Calculated mean nearest-neighbour distance, net spin moment per atom and surface energy of films with (10-10) faces

For each of the 7 films with (10-10) faces below, the mean nearest-neighbour distance, net spin moment per atom and surface energy were calculated with PBE, using VASP.

\begin{tabular}{lrrrrr}
\hline
crystal & crystal structure & film & mean nearest-neighbour distance (Å) & net moment per atom (μB) & surface energy (J/m²) \\
\hline
ZnCo(10-10) & NiAs type & 6.8 Å & 2.45 & 0.7 & 1.1 \\
CoPt(10-10) & R-3m & 6.2 Å & 2.51 & 1.2 & 1.9 \\
Co2Pd(10-10) & P6\_3/mmc & 3.6 Å & 2.42 & 1.4 & 1.8 \\
CrSe(10-10) & NiAs type & 9.8 Å & 2.63 & 2.0 & 0.5 \\
MnBi(10-10) & NiAs type & 11.2 Å & 2.82 & 1.8 & 0.7 \\
Co(10-10) & P6\_3/mmc & 6.5 Å & 2.44 & 1.7 & 2.3 \\
FeTe(10-10) & NiAs type & 7.1 Å & 2.54 & 1.1 & 0.6 \\
\hline
\end{tabular}

Of the crystals listed, Co(10-10) has the highest surface energy (2.3 J/m²) and CrSe(10-10) the lowest (0.5 J/m²). As a rule, though not always, a larger mean nearest-neighbour distance comes with a lower surface energy.

The tendency does not hold for CoPt(10-10) and ZnCo(10-10). Although CoPt(10-10) has a larger mean nearest-neighbour distance (2.51 Å, against 2.45 Å for ZnCo(10-10)), its surface energy of 1.9 J/m² is higher than the 1.1 J/m² of ZnCo(10-10). Averaged over the 4 crystals that contain cobalt, the surface energy is 1.8 J/m², compared with 0.6 J/m² for the others. A similar mean nearest-neighbour distance does not guarantee a similar surface energy: ZnCo(10-10) and Co(10-10) have a mean nearest-neighbour distance of 2.45 Å and 2.44 Å, but a surface energy of 1.1 J/m² and 2.3 J/m².